For this part of the report, 11 films that contain oxygen were calculated with PBE in SIESTA 5.4.2, and their ionisation energy and band gap are given in the table. The crystal structures used here had been relaxed beforehand with PBEsol.

```json
[
  {"crystal": "YTaO4(010)", "crystal structure": "P2/c", "film": "5.4 Å", "ionisation energy (eV)": 7.460, "band gap (eV)": 4.681},
  {"crystal": "NaNbO3(10-11)", "crystal structure": "R-3", "film": "8.9 Å", "ionisation energy (eV)": 6.104, "band gap (eV)": 3.770},
  {"crystal": "SiO2(0001)", "crystal structure": "P3_221", "film": "5.5 Å", "ionisation energy (eV)": 8.288, "band gap (eV)": 3.555},
  {"crystal": "SiGeO4(100)", "crystal structure": "P-42_1m", "film": "8.6 Å", "ionisation energy (eV)": 8.271, "band gap (eV)": 2.892},
  {"crystal": "KAgSiO3(001)", "crystal structure": "C2/c", "film": "5.0 Å", "ionisation energy (eV)": 4.254, "band gap (eV)": 2.727},
  {"crystal": "ZrO2(100)", "crystal structure": "P4_2/nmc", "film": "5.4 Å", "ionisation energy (eV)": 4.540, "band gap (eV)": 2.546},
  {"crystal": "HfO2(010)", "crystal structure": "P2_1/c", "film": "10.3 Å", "ionisation energy (eV)": 3.412, "band gap (eV)": 2.167},
  {"crystal": "CdSnO3(0001)", "crystal structure": "R-3", "film": "5.0 Å", "ionisation energy (eV)": 6.016, "band gap (eV)": 2.043},
  {"crystal": "MgGeO3(100)", "crystal structure": "–", "film": "11 Å, O at the surface", "ionisation energy (eV)": 6.475, "band gap (eV)": 1.912},
  {"crystal": "TaNO(001)", "crystal structure": "C2/m", "film": "6.4 Å", "ionisation energy (eV)": 5.874, "band gap (eV)": 1.889},
  {"crystal": "WO3(100)", "crystal structure": "P4/ncc", "film": "10.5 Å", "ionisation energy (eV)": 8.409, "band gap (eV)": 1.403}
]
```

YTaO4(010) came out with the largest band gap, 4.681 eV, and WO3(100) with the smallest band gap, 1.403 eV. I looked for a link between band gap and ionisation energy but found none that was clear in these data.